Results for crystals that contain aluminium: band gaps

The table lists the band gaps of 6 crystals that contain aluminium, calculated with rVV10 in Quantum ESPRESSO 7.5. Structure relaxation was done earlier, with PBE+D3(BJ). Only the mean atomic mass is not a calculated value. It is derived from the formula.

```
crystal     structure  band gap (eV)  mean atomic mass (u)
Al4TeSeS2        P3m1            0.3                 47.33
Al4Se3S          P3m1            1.2                 47.11
AlB3N4          P-6m2            3.3                 14.43
AlGa2B3As6       Amm2            0.0                 54.03
ScAlCl6            R3            3.7                 35.58
AlGa2B3N6        Amm2            2.4                 23.57
```

Crystals with a larger band gap mostly have a lower mean atomic mass. The tendency does not hold for ScAlCl6 and AlB3N4. With a band gap of 3.7 eV against 3.3 eV, ScAlCl6 still has a mean atomic mass of 35.58 u, which is higher than the 14.43 u of AlB3N4. Of all entries, ScAlCl6 reaches the largest band gap with 3.7 eV, while AlGa2B3As6 stays at 0.0 eV, the smallest value listed.